For 10 crystals of space group P-6m2 that contain selenium, the table gives the volume per atom and density as obtained from MACE-MPA-0 calculations carried out with MACE. The column with the mean atomic mass is taken from the formula of each crystal rather than computed.

<table>
<tr><th>crystal</th><th>volume per atom (Å³)</th><th>density (g/cm³)</th><th>mean atomic mass (u)</th></tr>
<tr><td>Ca4Sb2Se</td><td>35.1</td><td>3.262</td><td>69</td></tr>
<tr><td>La4P2Se3</td><td>31.9</td><td>4.943</td><td>95</td></tr>
<tr><td>La2FeP2Se</td><td>31.3</td><td>4.200</td><td>79</td></tr>
<tr><td>Sn2TeSe</td><td>30.5</td><td>6.036</td><td>111</td></tr>
<tr><td>Mg4As2Se</td><td>27.8</td><td>2.784</td><td>47</td></tr>
<tr><td>Cd2TeSe</td><td>26.4</td><td>6.778</td><td>108</td></tr>
<tr><td>Mg3Te2Se</td><td>25.0</td><td>4.509</td><td>68</td></tr>
<tr><td>Mn2TeSe</td><td>21.8</td><td>6.033</td><td>79</td></tr>
<tr><td>La2HfSe2N2</td><td>21.3</td><td>7.154</td><td>92</td></tr>
<tr><td>Fe4Sb2TeSe</td><td>17.1</td><td>8.169</td><td>84</td></tr>
</table>

As a rule, though not always, a crystal with a larger volume per atom has a lower density. The trend does not hold for La4P2Se3 and Mg4As2Se. With 31.9 Å³, La4P2Se3 has the larger volume per atom (against 27.8 Å³ for Mg4As2Se), but its density is higher: 4.943 g/cm³ against 2.784 g/cm³. Why is La4P2Se3 denser than Mg4As2Se when its volume per atom is larger? The mean atomic mass of La4P2Se3 is 95 u, against 47 u for Mg4As2Se. Because density equals the mean atomic mass divided by the volume per atom, the heavier atoms of La4P2Se3 account for its higher density.